This section reports calculated values of the surface energy, work function and mean nearest-neighbour distance for 15 films that contain titanium. All calculations were carried out in VASP at the r2SCAN level.

```
crystal          crystal structure    film  surface energy (J/m²)  work function (eV)  mean nearest-neighbour distance (Å)
HfTi4N5(010)                  Immm   8.6 Å                   1.58               2.480                               2.0799
Ti3CN2(001)                 I4/mmm  19.1 Å                   1.28               2.909                               2.1021
ZrHf3Ti2N6(100)               C2/m   9.4 Å                   2.93               2.913                               2.1349
ZrTiN(100)                  Pmn2_1   7.9 Å                   2.39               3.035                               2.0606
ZrTiN2(010)                   C2/m   7.8 Å                   2.79               3.083                               2.0709
Ti2N(001)                   rutile   4.5 Å                   2.82               3.446                               1.9589
Ti3MoN2(010)                  Imm2   8.3 Å                   2.00               3.579                               2.0212
TiNbGe4(110)                  F222   8.6 Å                   1.83               4.077                               2.5891
TiAlNi2(110)               Heusler   6.2 Å                   1.97               4.234                               2.4515
TiGaNi(10-10)                P-62m  17.4 Å                   2.37               4.241                               2.4674
Ti2Ag2SiGe(100)             Pmn2_1   5.7 Å                   1.65               4.342                               2.5364
TiSi2(001)                    Cmcm   3.6 Å                   1.78               4.393                               2.4346
ZrTiPt2Si2(100)             Pmn2_1   7.7 Å                   2.37               4.495                               2.4881
TiFe(110)                CsCl type  16.5 Å                   2.91               4.500                               2.4964
TiSb2(101)                  I4/mcm   4.3 Å                   0.90               4.579                               2.7732
```

Crystals with a larger mean nearest-neighbour distance tend to have a larger work function as well, although the relation is not strict. The trend does not hold for all pairs. The mean nearest-neighbour distance of HfTi4N5(010) is larger than that of Ti2N(001) (2.0799 Å against 1.9589 Å), but its work function is smaller (2.480 eV against 3.446 eV). The crystals TiSb2(101) and Ti2N(001) mark the two ends of the range in mean nearest-neighbour distance, with 2.7732 Å and 1.9589 Å, respectively.